For 8 crystals that contain indium, the band gap and effective hole mass were calculated with PBE+D3(BJ) using ABINIT, and the results are collected in the following table.

| crystal | structure | band gap (eV) | hole mass (mₑ) |
|---|---|---|---|
| In4Te2SeS | Cm | 0.3 | 0.129 |
| In8Se5S3 | P3m1 | 0.4 | 0.155 |
| Ga3InSe4 | P3m1 | 0.6 | 0.186 |
| In2SeS | P-3m1 | 0.6 | 0.187 |
| AlGaIn4Se3S3 | Cm | 1.3 | 0.396 |
| AlInS3 | Cm | 1.1 | 0.775 |
| InAgI4 | P2/m | 0.5 | 0.830 |
| InH4NF4 | I4/mcm | 4.1 | 1.573 |

The largest band gap in the table belongs to InH4NF4 (4.1 eV), while In4Te2SeS has the smallest (0.3 eV). The effective hole mass and the band gap tend to rise together: most crystals with a larger effective hole mass also have a larger band gap. A case that does not fit is that of InAgI4 and AlGaIn4Se3S3. The effective hole mass is 0.830 mₑ for InAgI4 and 0.396 mₑ for AlGaIn4Se3S3, and the band gap is 0.5 eV and 1.3 eV, so the crystal with the larger effective hole mass here has the smaller band gap. Averaged over the 5 crystals that contain selenium, the band gap is 0.6 eV. For the remaining crystals the mean is 1.9 eV. Measured band gaps are usually larger than those calculated with PBE+D3(BJ).